**Density and volume per atom of crystals that contain boron**

Values for density and volume per atom of 12 crystals that contain boron come from PBE calculations run in VASP 6.6.1. The mean atomic mass needs no calculation, just the formula.

| crystal | structure | mean atomic mass (u) | density (g/cm³) | volume per atom (Å³) |
|---|---|---|---|---|
| SiB5 | P3m1 | 13.69 | 2.75 | 8.3 |
| B2N | Pn-3m | 11.88 | 2.68 | 7.4 |
| HfIrB3 | P-6m2 | 80.63 | 8.40 | 15.9 |
| Ti3B4 | P6/mmm | 26.69 | 3.57 | 12.4 |
| AlB2Sb3 | P4/mmm | 68.98 | 2.43 | 47.1 |
| HfB | WC type | 94.65 | 10.42 | 15.1 |
| Ru3B2 | P4/mmm | 64.97 | 8.11 | 13.3 |
| CaB | C2/m | 25.44 | 1.92 | 22.1 |
| LiBC3 | cubic perovskite | 10.76 | 2.22 | 8.0 |
| CrB3 | I4/mmm | 21.11 | 4.93 | 7.1 |
| In2BAs3 | I4/mmm | 77.54 | 5.43 | 23.7 |
| GaB | I4/mmm | 40.27 | 5.54 | 12.1 |

Where the mean atomic mass is higher, the density is mostly higher as well. One exception is AlB2Sb3. Its mean atomic mass is higher than that of CrB3 (68.98 u vs 21.11 u), but its density is lower (2.43 g/cm³ vs 4.93 g/cm³). More room per atom explains it: 47.1 Å³ for AlB2Sb3 against 7.1 Å³ for CrB3. As density is mean atomic mass divided by volume per atom, this outweighs the heavier atoms of AlB2Sb3. The highest density belongs to HfB (10.42 g/cm³) and the lowest to CaB (1.92 g/cm³).